# Calculated density and volume per atom of crystals of space group P4_122

So far, 8 crystals of space group P4_122 have been calculated with PBE in the unnamed code, and their density and volume per atom are listed in the table. Only the mean atomic mass does not come from the calculations, since it follows directly from the formula.

| crystal | density (g/cm³) | mean atomic mass (u) | volume per atom (Å³) |
|---|---|---|---|
| Sn | 5.466 | 118.71 | 36.1 |
| P | 2.145 | 30.97 | 24.0 |
| Ge | 5.100 | 72.63 | 23.6 |
| MgH2 | 0.699 | 8.77 | 20.8 |
| Si | 2.370 | 28.09 | 19.7 |
| SiO2 | 2.253 | 20.03 | 14.8 |
| B | 2.398 | 10.81 | 7.5 |
| C | 3.374 | 12.01 | 5.9 |

Ranked by volume per atom, Sn stands at the top with 36.1 Å³ and C at the bottom with 5.9 Å³. Looking across the table, mean atomic mass and volume per atom tend to rise together, although the trend is not strict. The trend does not hold for SiO2 and MgH2. Although SiO2 has the higher mean atomic mass (20.03 u against 8.77 u), its volume per atom is smaller: 14.8 Å³ against 20.8 Å³.